This table gives the band gaps of 10 crystals of three elements as calculated with PBE0@PBE in GPAW. The geometries come from a prior relaxation with PBEsol, a method other than the one used for the properties. Unlike the other columns, the mean atomic mass needs no calculation. It is fixed by the chemical formula.

\begin{tabular}{lrrr}
\hline
crystal & structure & band gap (eV) & mean atomic mass (u) \\
\hline
SrMgO4 & P2\_1/c & 5.64 & 29 \\
Y2WO6 & Ccce & 5.20 & 51 \\
Al2GaN3 & P3m1 & 4.97 & 28 \\
Mg2ZnO3 & P-3m1 & 4.75 & 27 \\
NbNO & C2/m & 3.66 & 41 \\
ZnGeP2 & I-42d & 2.49 & 50 \\
OsSbSe & P2\_1/c & 2.44 & 130 \\
Ga3As2N & Cc & 1.51 & 62 \\
AlTlSe2 & I4/mcm & 1.44 & 97 \\
Pb2SeS & P2/m & 1.15 & 131 \\
\hline
\end{tabular}

The band gap spans from 1.15 eV for Pb2SeS to 5.64 eV for SrMgO4. In most pairs of crystals, the one with the higher mean atomic mass has the smaller band gap. Compare SrMgO4 with Mg2ZnO3: although SrMgO4 has the higher mean atomic mass, 29 u as opposed to 27 u, its band gap (5.64 eV) is larger than that of Mg2ZnO3 (4.75 eV). Y2WO6 and ZnGeP2 sit almost level in mean atomic mass (51 u and 50 u), while their band gap values, 5.20 eV and 2.49 eV, are well apart. If only the 4 crystals that contain oxygen are taken, the mean band gap is 4.81 eV. For the crystals that remain it is 2.33 eV.